Listed below are the electron affinity, ionisation energy and minimum direct gap of 14 films that contain germanium, each of them calculated at the LDA level with GPAW. The calculations start from crystal structures that had already been relaxed with r2SCAN.

<table>
<tr><th>crystal</th><th>crystal structure</th><th>film</th><th>electron affinity (eV)</th><th>ionisation energy (eV)</th><th>minimum direct gap (eV)</th></tr>
<tr><td>SiGeO4(010)</td><td>Cmmm</td><td>6.1 Å</td><td>5.63</td><td>8.12</td><td>2.49</td></tr>
<tr><td>GeSnO4(100)</td><td>P-42_1m</td><td>6.9 Å</td><td>6.41</td><td>8.08</td><td>1.68</td></tr>
<tr><td>Al2SiGeO7(010)</td><td>Cm</td><td>11.8 Å</td><td>4.48</td><td>7.25</td><td>2.88</td></tr>
<tr><td>Al4GeO8(001)</td><td>C2/m</td><td>15.2 Å</td><td>4.79</td><td>6.88</td><td>2.09</td></tr>
<tr><td>AlGeP(11-20)</td><td>P3m1</td><td>3.9 Å</td><td>4.22</td><td>5.33</td><td>1.16</td></tr>
<tr><td>Si6GeC(010)</td><td>Cm</td><td>3.7 Å</td><td>4.44</td><td>5.12</td><td>0.84</td></tr>
<tr><td>Si3Ge4C(11-20)</td><td>P3m1</td><td>3.7 Å</td><td>4.26</td><td>4.98</td><td>0.83</td></tr>
<tr><td>GeSnSeS(11-20)</td><td>R3m</td><td>8.0 Å</td><td>4.10</td><td>4.95</td><td>1.13</td></tr>
<tr><td>Ge2Sb2Te5(010)</td><td>Cm</td><td>12.0 Å</td><td>4.32</td><td>4.82</td><td>0.58</td></tr>
<tr><td>GeSn2Te2Se(11-20)</td><td>P3m1</td><td>4.3 Å</td><td>3.89</td><td>4.81</td><td>1.15</td></tr>
<tr><td>SiGe(010)</td><td>Cm</td><td>5.9 Å, H-capped</td><td>3.26</td><td>4.70</td><td>1.43</td></tr>
<tr><td>GeSn(10-10)</td><td>wurtzite</td><td>7.5 Å, H-capped</td><td>3.95</td><td>4.64</td><td>0.69</td></tr>
<tr><td>Si3Ge(010)</td><td>Pmc2_1</td><td>13.4 Å, H-capped</td><td>3.90</td><td>4.49</td><td>0.59</td></tr>
<tr><td>SiGe5(010)</td><td>Imm2</td><td>18.2 Å, H-capped</td><td>3.72</td><td>4.25</td><td>0.87</td></tr>
</table>

On the whole, crystals with a larger minimum direct gap also tend to have a higher ionisation energy, although the tendency is not without exceptions. An exception can be seen in SiGe(010) compared with Si6GeC(010), since SiGe(010) has a larger minimum direct gap (1.43 eV as opposed to 0.84 eV) but a lower ionisation energy (4.70 eV as opposed to 5.12 eV). A further exception is found for SiGe5(010) and Ge2Sb2Te5(010). Of the two, SiGe5(010) has the larger minimum direct gap (0.87 eV against 0.58 eV), yet its ionisation energy of 4.25 eV is lower than the 4.82 eV of Ge2Sb2Te5(010). The largest minimum direct gap in the table is found for Al2SiGeO7(010), namely 2.88 eV, and the smallest for Ge2Sb2Te5(010), namely 0.58 eV.